Values of maximum atomic spin moment and gap between filled and empty levels obtained for point defects in crystals that contain scandium

Using VASP 6.6.1 with HSE06, the maximum atomic spin moment and gap between filled and empty levels were computed for 12 point defects in crystals that contain scandium. The table below summarises the results. These calculations were based on structures that had earlier been relaxed with PBE.

```
crystal      crystal structure                                          defect  max. spin moment of an atom (μB)  gap between filled and empty levels (eV)
LuScB2O6                   R-3                      Ti-doped, cell of 40 atoms                             0.913                                       3.1
ScAlO3                      Cm                                          25% Ti                             0.779                                       2.3
ScCl3                        –               Te-doped, sheet, cell of 32 atoms                             0.505                                       2.0
CuScO2                    R-3m                H interstitial, cell of 29 atoms                             0.217                                       1.5
ScSb3Te4Se2                  –               Ti-doped, sheet, cell of 20 atoms                             0.913                                       1.2
ScAl3N4                  Pm-3m                      Si-doped, cell of 32 atoms                             0.174                                       1.0
ScAl2Ga3N6                P31m                                        16.7% Pb                             0.169                                       0.5
ScAlN2                      Cm                                        16.7% Sr                             0.493                                       0.5
ScAlGaInS6                  R3                      Mg-doped, cell of 40 atoms                             0.051                                       0.2
Y3Sc2AlN6                 P2/m       Y vacancy (site 1 of 2), cell of 23 atoms                             0.365                                       0.0
ScAl2GaN4                   Pm  25% O, +1.6% biaxial strain in the (001) plane                             0.155                                       0.0
Sc3Al2InN6                P3m1                      Hg-doped, cell of 36 atoms                             0.165                                       0.0
```

Averaged over the 3 crystals that contain gallium, the maximum atomic spin moment was 0.125 μB, and over the remaining ones 0.503 μB. On the whole, where the gap between filled and empty levels was larger, the maximum atomic spin moment was larger too. One exception was ScAl2Ga3N6 with 16.7% Pb, whose gap between filled and empty levels of 0.5 eV was larger than the 0.0 eV of the Y vacancy in Y3Sc2AlN6, while its maximum atomic spin moment, 0.169 μB, was smaller than that of the Y vacancy in Y3Sc2AlN6, 0.365 μB.